### Crystals that contain beryllium: Grüneisen parameter and band gap

The Grüneisen parameter and band gap of 8 crystals that contain beryllium are given below. Each value is a calculated result. The calculations used PBEsol in VASP 6.6.1.

```
crystal     structure  Grüneisen parameter at 300 K  band gap (eV)
BeAl2Rh3        P-3m1                           1.8            0.0
Ta2Be          I4/mcm                           1.5            0.0
HfBeSi       P6_3/mmc                           1.4            0.0
Zn3BeTe4        P-43m                           0.9            1.8
Be4TeS3         P-43m                           0.9            1.6
BeTe      zinc blende                           0.9            1.8
Zn2BeS3          P3m1                           0.8            2.7
BeHgS2            R3m                           0.7            0.8
```

Consider the 3 crystals that contain tellurium. On average their band gap is 1.7 eV. The other crystals average 0.7 eV. Crystals with a larger band gap mostly have a smaller Grüneisen parameter. This is a tendency, not a strict rule. Zn3BeTe4 and BeHgS2 go against this tendency. Zn3BeTe4 has the larger band gap, 1.8 eV against 0.8 eV. Yet its Grüneisen parameter is larger, 0.9 against 0.7.